Calculations with PBE in VASP gave density, volume per atom and formation energy for 13 crystals that contain silicon, as tabulated below. The mean atomic mass needs no calculation. It is fixed by the formula.

```
crystal        structure  density (g/cm³)  volume per atom (Å³)  mean atomic mass (u)  formation energy (eV/atom)
NbSi7C8              R3m             3.65                 10.97                 24.10                       −0.16
Ni7PtSi3Ge            Pm             8.90                 11.86                 63.57                       −0.49
Co3NiSi8            Pmmm             4.94                 12.89                 38.35                       −0.46
NbMo2Si6            C2/m             5.98                 13.98                 50.37                       −0.48
Pd4Si3Ge              R3             8.08                 14.97                 72.82                       −0.36
ZrVSi             P4/nmm             5.74                 16.41                 56.75                       −0.77
Pd4SiSn3              R3             9.13                 18.40                101.24                       −0.37
Si3Ge                 Cc             3.40                 19.18                 39.22                        0.17
Si7Ge                 Pm             2.69                 20.77                 33.65                        0.01
SiGe9               Imm2             4.83                 23.44                 68.18                        0.01
ZrSiO4              Pmma             2.16                 23.44                 30.55                       −2.99
K4Na4Si3GeAs8         C2             2.95                 28.25                 50.23                       −0.37
SiGeSn2             C2/m             4.91                 28.57                 84.53                        0.10
```

Crystals with a higher density mostly have a higher mean atomic mass as well. The tendency does not hold for Ni7PtSi3Ge and SiGeSn2. With density values of 8.90 g/cm³ and 4.91 g/cm³, the mean atomic mass of Ni7PtSi3Ge is lower: 63.57 u against 84.53 u. SiGeSn2 has the heavier atoms, yet it is less dense than Ni7PtSi3Ge. The reason is the volume per atom: 28.57 Å³ for SiGeSn2 against 11.86 Å³ for Ni7PtSi3Ge. The density of Co3NiSi8 is 4.94 g/cm³, close to 4.91 g/cm³ for SiGeSn2. Their mean atomic mass values, 38.35 u and 84.53 u, are clearly apart. Volumes from PBE tend to be slightly larger than measured ones. The densities are therefore slightly too low.